Computed formation energy and volume per atom for crystals that contain germanium

The formation energy and volume per atom below are computed values. We got them with SevenNet-0 in SevenNet, for 11 crystals that contain germanium. The mean atomic mass is just the formula, worked out. No calculation needed. Calculations like these do not show if all these crystals can be made. Some of them exist only on paper.

```
crystal,structure,mean atomic mass (u),formation energy (eV/atom),volume per atom (Å³)
HfSi2GeO8,Pmmm,36,-2.47,9.66
Ga2Cd3GeO8,Cm,48,-1.42,12.72
Zn3GeO4,P3m1,42,-1.29,13.31
W3Si5Ge,Imm2,85,-0.34,13.96
Ni2PdRuGe4,Pm,77,-0.35,14.85
SiGeSnO6,P1,35,-1.95,15.27
Si3GeO8,R3m,24,-2.50,18.19
La2NbCrGe6,P-3m1,86,-0.59,20.15
Ca6SiGeO2,Imm2,37,-1.55,21.28
SiGe,P6_3mc,50,-0.01,21.93
Mg10GeBi,C2,44,-0.03,22.90
```

Now compare the mean atomic mass with the formation energy. A higher mean atomic mass mostly comes with a higher formation energy. But look at La2NbCrGe6 and SiGe. La2NbCrGe6 has the higher mean atomic mass, 86 u against 50 u. Yet its formation energy is lower: -0.59 eV/atom against -0.01 eV/atom. For the formation energy, the two ends are SiGe at -0.01 eV/atom and Si3GeO8 at -2.50 eV/atom.